**Density of states near the Fermi level, degree of spin polarisation near the Fermi level and net spin moment per atom for a set of crystals with the rock-salt structure**

Calculations with FLEUR MaX-R8.1 at the LDA (VWN) level have now been completed for 7 crystals with the rock-salt structure, and the table gives their density of states near the Fermi level, degree of spin polarisation near the Fermi level and net spin moment per atom. The crystal structures used here had been relaxed beforehand with PBEsol. As for the mean atomic mass, it is given by the formula rather than computed.

```
crystal  mean atomic mass (u)  DOS within 0.2 eV of the Fermi level (states/eV per atom)  degree of spin polarisation (%)  net moment per atom (μB)
GdAs                    116.1                                                       0.11                            30.24                       3.5
GdP                      94.1                                                       0.11                            32.82                       3.5
GdN                      85.6                                                       0.06                            62.62                       3.5
FeS                      44.0                                                       1.52                            63.56                       1.2
CoO                      37.5                                                       2.00                            67.56                       1.3
TbTe                    143.3                                                       7.67                            94.77                       2.8
DyAs                    118.7                                                       7.53                            97.76                       2.5
```

Ranked by density of states near the Fermi level, TbTe stands at the top with 7.67 states/eV per atom and GdN at the bottom with 0.06 states/eV per atom. Where the density of states near the Fermi level is higher, the degree of spin polarisation near the Fermi level is usually higher too. Against this trend, GdAs has a higher density of states near the Fermi level than GdN (0.11 states/eV per atom and 0.06 states/eV per atom), but its degree of spin polarisation near the Fermi level of 30.24 % is lower than the 62.62 % of GdN.